The table below lists the band gap and formation energy of 7 crystals that contain oxygen, calculated with PBE in GPAW.

| crystal | structure | band gap (eV) | formation energy (eV/atom) |
|---|---|---|---|
| CoNi2WO6 | R3 | 0.0 | -1.20 |
| CaCdFe4O8 | R3m | 0.0 | -1.38 |
| SrMnFeAsO6 | R3 | 0.8 | -1.64 |
| KNbO3 | P4mm | 1.6 | -2.55 |
| La2MnAlO6 | P4/mmm | 0.0 | -2.87 |
| HfTi3O8 | P2/m | 2.0 | -3.08 |
| Zr3HfO8 | Immm | 3.6 | -3.42 |

The highest formation energy in the table belongs to CoNi2WO6, at -1.20 eV/atom. The lowest belongs to Zr3HfO8, at -3.42 eV/atom. In most cases, a crystal with a larger band gap has a lower formation energy. SrMnFeAsO6 and La2MnAlO6 run against this tendency. SrMnFeAsO6 has the larger band gap of the two (0.8 eV against 0.0 eV), yet its formation energy is higher (-1.64 eV/atom against -2.87 eV/atom).